### Data set of crystals that contain mercury with volume per atom and formation energy

Listed below are the volume per atom and formation energy of 8 crystals that contain mercury, as calculated with optB88-vdW in VASP 6.6.1. Mean atomic masses are derived from the formulas and do not come from the calculations.

| crystal | mean atomic mass (u) | volume per atom (Å³) | formation energy (eV/atom) |
|---|---|---|---|
| ScInHgC2 (P-4m2) | 76.88 | 18.280 | 0.87 |
| Be2HgP2 (P-3m1) | 56.11 | 16.092 | -0.04 |
| Hg4TeSe3 (P-43m) | 145.86 | 32.065 | -0.10 |
| Cu2HgGeTe2S2 (Fmm2) | 89.95 | 24.911 | -0.20 |
| HgPt2Te3 (P-3m1) | 162.26 | 25.719 | -0.33 |
| ZnHgSe2 (P3m1) | 105.98 | 26.922 | -0.38 |
| Cu2HgGeS4 (I-42m) | 66.07 | 20.534 | -0.40 |
| HgPb2SeS2 (P-3m1) | 126.35 | 25.947 | -0.45 |

Of all entries, Hg4TeSe3 has the largest volume per atom (32.065 Å³) and Be2HgP2 the smallest (16.092 Å³). A larger volume per atom usually goes with a higher mean atomic mass in this table, with some exceptions. For ZnHgSe2 and HgPt2Te3 the tendency is reversed: volume per atom 26.922 Å³ against 25.719 Å³, mean atomic mass 105.98 u against 162.26 u, so ZnHgSe2 has the larger volume per atom but the lower mean atomic mass.